## Overview of mean nearest-neighbour distance and density in crystals that contain tantalum

Calculated with optB88-vdW in SIESTA 5.4.2, the mean nearest-neighbour distance and density of 9 crystals that contain tantalum are collected in the table below. Mean atomic masses in the table follow from the formulas and are not results of the calculations.

| crystal | mean atomic mass (u) | mean nearest-neighbour distance (Å) | density (g/cm³) |
|---|---|---|---|
| TaNbO5 (I4mm) | 51 | 1.9185 | 4.373 |
| Ta5WC6 (C2/m) | 97 | 2.2279 | 14.418 |
| Ti2TaSi4Ge2 (P2) | 59 | 2.6076 | 6.458 |
| Ti2Ta3Nb3C4 (P3m1) | 80 | 2.1858 | 9.653 |
| Ta3Nb5 (Pmmm) | 126 | 2.8578 | 11.536 |
| Zr3TaC4 (Cmmm) | 63 | 2.3006 | 8.297 |
| TaNb4C5 (C2/m) | 61 | 2.2298 | 8.961 |
| TaC (rock salt) | 96 | 2.2408 | 14.239 |
| Zr2HfTaS8 (P2/m) | 67 | 2.5387 | 5.067 |

In most cases, the crystals whose mean atomic mass is higher also have a higher density. Against the tendency, Zr2HfTaS8 has a higher mean atomic mass than TaNb4C5 (67 u against 61 u) and still a density that is lower, 5.067 g/cm³ against 8.961 g/cm³. Comparing Zr2HfTaS8 and TaNb4C5, the heavier atoms of Zr2HfTaS8 would raise its density, but they take up more room (21.8 Å³ against 11.4 Å³ per atom). As density is the mean atomic mass over the volume per atom, this makes Zr2HfTaS8 the less dense of the two. A mean density of 11.114 g/cm³ is found for the 5 crystals that contain carbon, against 6.859 g/cm³ for the others.